**Formation energy, density of states near the Fermi level and volume per atom across a set of crystals of four elements**

For 12 crystals of four elements we list here the formation energy, density of states near the Fermi level and volume per atom, which were obtained from calculations with PBE, carried out in VASP.

<table>
<tr><th>crystal</th><th>structure</th><th>formation energy (eV/atom)</th><th>DOS within 0.2 eV of the Fermi level (states/eV per atom)</th><th>volume per atom (Å³)</th></tr>
<tr><td>HfRuPb2O6</td><td>Fm-3m</td><td>−1.783</td><td>0.29</td><td>13.3</td></tr>
<tr><td>ScGaGeS4</td><td>I-4m2</td><td>−0.788</td><td>0.18</td><td>20.0</td></tr>
<tr><td>HfTaNbC3</td><td>I4mm</td><td>−0.765</td><td>0.32</td><td>11.6</td></tr>
<tr><td>LaCo2SiGe</td><td>I4mm</td><td>−0.660</td><td>0.84</td><td>16.7</td></tr>
<tr><td>Ca3Hg3As2P</td><td>P-6</td><td>−0.592</td><td>0.38</td><td>24.4</td></tr>
<tr><td>NaAlCuS3</td><td>Imm2</td><td>−0.461</td><td>0.30</td><td>18.2</td></tr>
<tr><td>Li2Zn4NiPt</td><td>R-3m</td><td>−0.400</td><td>0.34</td><td>13.5</td></tr>
<tr><td>CoPdSiGe</td><td>Pmn2_1</td><td>−0.378</td><td>0.37</td><td>14.1</td></tr>
<tr><td>Ni3Sn2PCl</td><td>R3m</td><td>−0.276</td><td>0.49</td><td>17.0</td></tr>
<tr><td>CuAuSn4Pb4</td><td>C2</td><td>−0.002</td><td>0.48</td><td>27.4</td></tr>
<tr><td>MnFeNiCu</td><td>Pmmm</td><td>0.088</td><td>0.93</td><td>11.9</td></tr>
<tr><td>V3Ge2Sn2C3</td><td>P3m1</td><td>0.678</td><td>0.73</td><td>17.0</td></tr>
</table>

Comparing the density of states near the Fermi level with the formation energy, one finds that the two mostly rise together, a higher density of states near the Fermi level going with a higher formation energy in most of the table. Compare LaCo2SiGe and CoPdSiGe. Although the density of states near the Fermi level of LaCo2SiGe is higher (0.84 states/eV per atom against 0.37 states/eV per atom), its formation energy (−0.660 eV/atom) is lower than the −0.378 eV/atom of CoPdSiGe. Averaged over the 3 crystals that contain tin, the formation energy comes to 0.133 eV/atom, compared with −0.638 eV/atom for the remainder.